# Comparing density, net spin moment per atom, lattice parameter c and mean nearest-neighbour distance in crystals of space group I4_1/amd

Each row is one of 7 crystals of space group I4_1/amd, with its density, net spin moment per atom, lattice parameter c and mean nearest-neighbour distance as calculated with PBEsol in GPAW 26.7.0.

| crystal | density (g/cm³) | net moment per atom (μB) | c (Å) | mean nearest-neighbour distance (Å) |
|---|---|---|---|---|
| FePt | 15.4 | 1.6 | 7.6955 | 2.65 |
| FeNi | 8.7 | 1.6 | 7.0891 | 2.48 |
| FeCo | 8.7 | 2.0 | 7.2793 | 2.45 |
| CaTi2S4 | 3.3 | 0.2 | 8.0260 | 2.45 |
| MgFe2O4 | 4.4 | 0.0 | 8.5933 | 1.99 |
| VO2 | 4.3 | 0.3 | 9.1614 | 1.91 |
| Cu2OF2 | 3.8 | 0.4 | 10.0371 | 1.91 |

Nothing in the table has a net spin moment per atom above that of FeCo, 2.0 μB, or below that of MgFe2O4, 0.0 μB. As a rough rule in this table, a larger net spin moment per atom goes along with a higher density, with some exceptions. Not every pair fits. With 0.4 μB, Cu2OF2 has a larger net spin moment per atom than MgFe2O4 (0.0 μB), and still its density of 3.8 g/cm³ is lower than that of MgFe2O4, 4.4 g/cm³. Averaging the net spin moment per atom over the 3 crystals that contain oxygen gives 0.2 μB. Over the others it gives 1.4 μB.